For 15 crystals that contain germanium, the table reports the mean nearest-neighbour distance and minimum direct gap, computed at the HSE06 level in VASP. The mean atomic mass is determined by the formula and is therefore independent of the method used.

| crystal | mean nearest-neighbour distance (Å) | minimum direct gap (eV) | mean atomic mass (u) |
|---|---|---|---|
| SiGeO4 (F-43m) | 1.6200 | 6.381 | 27.5 |
| Si3Ge3N8 (R3) | 1.7578 | 4.905 | 29.6 |
| ZnGeO3 (Amm2) | 1.7954 | 3.371 | 37.2 |
| ZrGeO4 (I4_1/a) | 1.8290 | 5.994 | 38.0 |
| SrGeTeO6 (P312) | 1.9744 | 5.416 | 42.6 |
| HfGeO3 (cubic perovskite) | 2.1970 | 2.902 | 59.8 |
| ZrGeO3 (cubic perovskite) | 2.2174 | 2.847 | 42.4 |
| Sr6GeO8 (Fm-3m) | 2.2665 | 3.333 | 48.4 |
| MgGeP2 (I-42d) | 2.3800 | 2.129 | 39.7 |
| SiGe (P3m1) | 2.3982 | 1.430 | 50.4 |
| MgCu2GeSe4 (I-4) | 2.4230 | 1.423 | 67.5 |
| Al2GeSe (I-42d) | 2.4624 | 2.031 | 51.4 |
| In4GeP2Te (I-42m) | 2.6277 | 0.579 | 90.2 |
| Ge4Te3Se (Cm) | 2.7085 | 0.657 | 94.0 |
| Mg2Ge (antifluorite) | 2.7621 | 1.737 | 40.4 |

Values of the minimum direct gap lie between 0.579 eV, for In4GeP2Te, and 6.381 eV, for SiGeO4. A larger minimum direct gap goes, for most of the crystals, with a smaller mean nearest-neighbour distance.

One case that departs from this is ZrGeO4, whose minimum direct gap of 5.994 eV exceeds the 4.905 eV of Si3Ge3N8, while its mean nearest-neighbour distance of 1.8290 Å is larger than the 1.7578 Å of Si3Ge3N8. A similar minimum direct gap does not imply a similar mean nearest-neighbour distance: ZnGeO3 (3.371 eV, 1.7954 Å) and Sr6GeO8 (3.333 eV, 2.2665 Å) are an example. Separating the 7 crystals that contain oxygen from the others gives mean values of the minimum direct gap of 4.321 eV and 1.861 eV, respectively.